A table of volume per atom, net spin moment per atom and density for crystals that contain nickel

I calculated the volume per atom, net spin moment per atom and density of 9 crystals that contain nickel with PBEsol, using VASP 6.6.1, and the values are collected below.

```
crystal,volume per atom (Å³),net moment per atom (μB),density (g/cm³)
Fe4Ni3Pt (C2/m),11.5,1.6,10.74
Co7Ni2 (P-31m),10.4,1.4,9.44
MnFe2Ni9 (P-3m1),10.7,1.2,9.01
Fe2Co3Ni6Pt (Pm),11.0,1.2,10.55
FeCoNi6 (P4/mmm),10.5,1.0,9.23
La2MnNiO6 (R-3),11.3,0.5,7.19
ErYNi2Sb2 (P-4m2),20.5,0.5,8.33
MgCo3Ni3Sn6 (Cmm2),15.8,0.1,8.83
Y3Ni13B2 (P6/mmm),12.3,0.1,7.87
```

Averaged over the 4 crystals that contain iron, the net spin moment per atom is 1.2 μB, against 0.5 μB for the rest. As a tendency, I see a higher density in the crystals whose net spin moment per atom is larger. La2MnNiO6 and MgCo3Ni3Sn6 go against this. La2MnNiO6 has the larger net spin moment per atom of the two (0.5 μB against 0.1 μB), but its density of 7.19 g/cm³ is lower than the 8.83 g/cm³ of MgCo3Ni3Sn6.